For 9 crystals that contain iodine I calculated the band gap and mean nearest-neighbour distance with SCAN, using VASP. The results are in the table. The mean atomic mass was not a result of the calculations but followed from the formula.

```
crystal,structure,band gap (eV),mean atomic mass (u),mean nearest-neighbour distance (Å)
LiI,rock salt,5.00,66.9,3.0022
LiI,zinc blende,5.02,66.9,2.7679
KI,rock salt,4.56,83.0,3.5292
Rb2TeI6,Fm-3m,1.44,117.8,3.2104
InI,Cmcm,1.61,120.9,3.2016
CsI,rock salt,4.42,129.9,3.8784
CsI,CsCl type,4.47,129.9,3.9811
CsPbI2Br,P4/mmm,1.57,134.8,3.3049
CsPbI3,cubic perovskite,1.55,144.2,3.4251
```

- The smallest band gap belonged to Rb2TeI6 (1.44 eV) and the largest band gap to LiI (zinc blende) (5.02 eV).
- There was a general tendency for a higher mean atomic mass to go with a smaller band gap.
- CsI (rock salt) and Rb2TeI6 did not fit this. The mean atomic mass of CsI (rock salt) was higher (129.9 u against 117.8 u), but its band gap was larger, 4.42 eV against 1.44 eV.